Here 13 crystals with the rock-salt structure are listed with mean nearest-neighbour distance, Young's modulus and elastic constant C12. These values were calculated in MACE with MACE-MPA-0.

| crystal | mean nearest-neighbour distance (Å) | Young's modulus (GPa) | C12 (GPa) |
|---|---|---|---|
| TiC | 2.166 | 490.50 | 110 |
| GeC | 2.227 | 246.62 | 123 |
| PaN | 2.479 | 219.78 | 136 |
| ZnS | 2.546 | 117.35 | 61 |
| MgS | 2.607 | 121.24 | 46 |
| AlSe | 2.728 | 67.68 | 20 |
| HgS | 2.796 | 55.31 | 58 |
| YP | 2.835 | 152.79 | 32 |
| ThS | 2.862 | 118.46 | 39 |
| ScSb | 2.946 | 100.64 | 23 |
| PrP | 2.974 | 133.03 | 24 |
| RbH | 2.995 | 24.70 | 9 |
| InSb | 3.058 | 47.98 | 17 |

In most pairs of crystals, the one with the higher elastic constant C12 has the smaller mean nearest-neighbour distance. One exception is ThS. Its elastic constant C12 of 39 GPa exceeds the 20 GPa of AlSe. Its mean nearest-neighbour distance, 2.862 Å, is nevertheless larger than the 2.728 Å of AlSe. The mean nearest-neighbour distance is largest for InSb (3.058 Å). It is smallest for TiC (2.166 Å).